### Calculated values of ionisation energy and band gap for a set of films that contain zinc

For this table we calculated the ionisation energy and band gap of 10 films that contain zinc, using PBE as implemented in CP2K. We started from structures that had been relaxed with PBEsol.

| crystal | crystal structure | film | ionisation energy (eV) | band gap (eV) |
|---|---|---|---|---|
| MgZnO2(10-10) | R-3m | 4.3 Å | 4.034 | 0.852 |
| Mg3ZnO4(11-20) | R-3m | 4.5 Å | 4.346 | 0.604 |
| Mg4ZnO5(110) | C2/m | 5.6 Å | 4.684 | 1.304 |
| ZnP2(001) | P4_32_12 | 13.8 Å | 4.973 | 1.486 |
| Mg3Zn2O5(110) | I4/mmm | 6.4 Å | 4.979 | 2.151 |
| ZnSiN2(11-20) | R3m | 7.6 Å | 5.566 | 1.309 |
| ZnHgSeS(11-20) | R3m | 8.1 Å | 5.711 | 1.252 |
| Zn2TeS(11-20) | R3m | 4.0 Å | 5.718 | 2.697 |
| ZnS(10-10) | wurtzite | 6.6 Å | 5.955 | 2.443 |
| ZnWO4(001) | P2/c | 9.8 Å | 7.788 | 2.939 |

As a rule of thumb for this set, the higher the ionisation energy, the larger the band gap, with some exceptions. The trend does not hold for ZnHgSeS(11-20) and ZnP2(001). ZnHgSeS(11-20) has a higher ionisation energy than ZnP2(001) (5.711 eV and 4.973 eV). Its band gap of 1.252 eV is still smaller than the 1.486 eV of ZnP2(001). Similar ionisation energy does not guarantee similar band gap: ZnHgSeS(11-20) has 5.711 eV and 1.252 eV, while Zn2TeS(11-20) has 5.718 eV and 2.697 eV. Among the crystals in the table, ZnWO4(001) has the largest band gap at 2.939 eV, and Mg3ZnO4(11-20) has the smallest at 0.604 eV.